Data set on crystals of space group P4/mmm, with density, Debye temperature, elastic constant C12 and volume per atom

For 16 crystals of space group P4/mmm, density, Debye temperature, elastic constant C12 and volume per atom were calculated with PET-OMat-S in UPET and are given in the table.

| crystal | density (g/cm³) | elastic Debye temperature (K) | C12 (GPa) | volume per atom (Å³) |
|---|---|---|---|---|
| MnGa2 | 6.67 | 417.55 | −5 | 16.123 |
| In4AuPd | 8.95 | 194.17 | 37 | 23.588 |
| Mn6Co2CN | 7.18 | 424.36 | 51 | 10.944 |
| TiAl5Rh | 4.16 | 518.86 | 53 | 16.278 |
| AlGeAsSe | 5.17 | 346.80 | 58 | 20.372 |
| TiAl | 3.83 | 526.90 | 62 | 16.231 |
| MnFe6Ge | 8.35 | 421.17 | 67 | 11.505 |
| Nb3AlRu2 | 8.51 | 365.45 | 90 | 16.522 |
| Ti2MnRh | 7.52 | 446.81 | 111 | 13.997 |
| Al3Rh2Ru | 7.95 | 518.15 | 113 | 13.505 |
| La2VAlO6 | 6.38 | 544.89 | 116 | 11.756 |
| TaCo2Ag | 12.36 | 380.62 | 126 | 13.656 |
| Al2PtIr | 12.84 | 332.29 | 132 | 14.261 |
| Mn5Co4Pt | 9.49 | 421.67 | 138 | 12.345 |
| NiIr3 | 19.35 | 408.94 | 155 | 13.629 |
| Ta2NbMo3 | 12.18 | 286.28 | 155 | 16.874 |

On the whole, a higher elastic constant C12 went with a higher density in this table. Against this tendency, La2VAlO6 had a higher elastic constant C12 than In4AuPd (116 GPa and 37 GPa) but a lower density (6.38 g/cm³ and 8.95 g/cm³). Likewise, TiAl had a higher elastic constant C12 than MnGa2 (62 GPa against −5 GPa), while the density of TiAl (3.83 g/cm³) was lower than that of MnGa2 (6.67 g/cm³).

It remains open from these calculations whether all the crystals can be made. Several are only hypothetical.